Maximum gap near the Fermi level and defect formation energy across sulfur vacancies

Each row is one of 15 sulfur vacancies, with its maximum gap near the Fermi level and defect formation energy as calculated with PBE+D3(BJ) in GPAW.

| crystal | crystal structure | defect | max. gap near the Fermi level (eV) | defect formation energy (eV) |
|---|---|---|---|---|
| W3MoSeS7 | P3m1 | S vacancy (site 7 of 7), cell of 47 atoms | 0.222 | 3.37 |
| Sn2SeS3 | Cm | S vacancy (site 1 of 3), +0.75% biaxial strain in the (100) plane, cell of 35 atoms | 0.225 | 2.02 |
| Sb2SeSI2 | Pmn2_1 | S vacancy, cell of 23 atoms | 1.329 | 1.61 |
| WMo2S6 | Cm | S vacancy (site 4 of 6), cell of 26 atoms | 0.383 | 3.16 |
| MoS2 | R3m | S vacancy (site 1 of 2), +1.5% biaxial strain in the (0001) plane, cell of 35 atoms | 0.259 | 1.84 |
| W4Se5S3 | Cm | S vacancy (site 1 of 3), cell of 23 atoms | 0.591 | 3.65 |
| NbS2Cl2 | C2/m | S vacancy (site 2 of 2), cell of 29 atoms | 1.263 | 0.84 |
| Hf5SeS9 | P3m1 | S vacancy (site 8 of 9), cell of 44 atoms | 0.267 | 4.13 |
| W3MoSe3S5 | Cm | S vacancy (site 3 of 5), cell of 23 atoms | 0.572 | 3.48 |
| ZrSnS4 | P3m1 | S vacancy (site 1 of 4), cell of 23 atoms | 0.455 | 1.91 |
| Ga2In2Se3S | P3m1 | S vacancy, cell of 31 atoms | 0.517 | 3.42 |
| Hf2TiS6 | P-3m1 | S vacancy (site 2 of 3), cell of 35 atoms | 0.361 | 2.65 |
| Al2SeS | P-6m2 | S vacancy, cell of 31 atoms | 0.748 | 3.94 |
| ZrSnSeS3 | P3m1 | S vacancy (site 1 of 3), cell of 23 atoms | 0.495 | 1.92 |
| GaInSeS | R3m | S vacancy, cell of 27 atoms | 0.497 | 3.37 |

- There is no obvious connection in this table between the maximum gap near the Fermi level of a crystal and its defect formation energy.
- Similar maximum gap near the Fermi level doesn't mean similar defect formation energy, as the S vacancy in ZrSnSeS3 (0.495 eV) and the S vacancy in GaInSeS (0.497 eV) show with a defect formation energy of 1.92 eV and 3.37 eV respectively.
- Nothing in the table has a defect formation energy above that of the S vacancy in Hf5SeS9, 4.13 eV, or below that of the S vacancy in NbS2Cl2, 0.84 eV.

Energies of the defects are for atoms exchanged with the pure elements, and the defects are neutral.